**Results for point defects in crystals that contain oxygen: maximum gap near the Fermi level and maximum atomic spin moment**

For 7 point defects in crystals that contain oxygen, the maximum gap near the Fermi level and maximum atomic spin moment come from calculations with PBEsol in SIESTA 5.4.2. The table collects them. Relaxation of the structures was done earlier, with LDA.

| crystal | crystal structure | defect | max. gap near the Fermi level (eV) | max. spin moment of an atom (μB) |
|---|---|---|---|---|
| SnO2 | rutile | 25% N, +3% biaxial strain in the (001) plane | 0.39 | 0.765 |
| CsKO | half-Heusler | K vacancy, cell of 47 atoms | 1.95 | 0.067 |
| MgZnO2 | P3m1 | Zn vacancy, +1.5% biaxial strain in the (0001) plane, cell of 35 atoms | 2.10 | 0.282 |
| HfGeO4 | Cmmm | Ge vacancy, cell of 23 atoms | 2.63 | 0.845 |
| Si3SnO8 | Cmmm | B-doped, cell of 24 atoms | 2.86 | 0.278 |
| ZrO2 | P4_2/nmc | Zr vacancy, cell of 23 atoms | 3.29 | 0.597 |
| ScAlO3 | R3c | Sn-doped, cell of 40 atoms | 3.48 | 0.290 |

The maximum atomic spin moment is largest for the Ge vacancy in HfGeO4 (0.845 μB) and smallest for the K vacancy in CsKO (0.067 μB). The maximum gap near the Fermi level does not follow the maximum atomic spin moment in any clear way here.